Listed below are the band gaps of 13 crystals that contain arsenic, as calculated with PBE0 in VASP 6.6.1. For the crystal structures, a prior relaxation with PBEsol was used. Mean atomic masses are derived from the formulas and do not come from the calculations.

| crystal | mean atomic mass (u) | band gap (eV) |
|---|---|---|
| YAsO4 (I4_1/amd) | 37.97 | 6.5 |
| Ga2AsP (R3m) | 61.34 | 2.6 |
| Ca6As2Br3Cl3 (P-4m2) | 52.60 | 3.3 |
| FePdAs2Se2 (P2_1) | 78.34 | 1.6 |
| Ga3AsPN (P2_1) | 54.85 | 2.9 |
| Al4As3P (Pc) | 45.46 | 2.8 |
| Al3InAs4 (P-43m) | 61.93 | 2.8 |
| GaInAsP (R3m) | 72.61 | 1.3 |
| Al2Ga3Sb4As (Imm2) | 82.51 | 1.6 |
| Mg3SbAs (Pmm2) | 53.92 | 1.7 |
| Ga3As2N (Cmc2_1) | 62.17 | 2.3 |
| In6Sb3AsP2 (Pmm2) | 99.26 | 1.1 |
| In2AsP (P-4m2) | 83.88 | 1.6 |

At the top end of the band gap range stands YAsO4 with 6.5 eV. The bottom end is In6Sb3AsP2 with 1.1 eV. On the whole, band gap and mean atomic mass move in opposite directions: where the band gap is larger, the mean atomic mass tends to be lower. Not every pair follows this. Al3InAs4 has a larger band gap than Mg3SbAs, 2.8 eV against 1.7 eV, yet its mean atomic mass is higher: 61.93 u against 53.92 u. In the comparison of Al2Ga3Sb4As with GaInAsP, the tendency breaks down as well. The band gap is larger for Al2Ga3Sb4As (1.6 eV) than for GaInAsP (1.3 eV), but the mean atomic mass of Al2Ga3Sb4As, 82.51 u, is higher than the 72.61 u found for GaInAsP. For the crystals that contain antimony, 3 in number, the mean band gap is 1.5 eV. The rest come to 2.8 eV.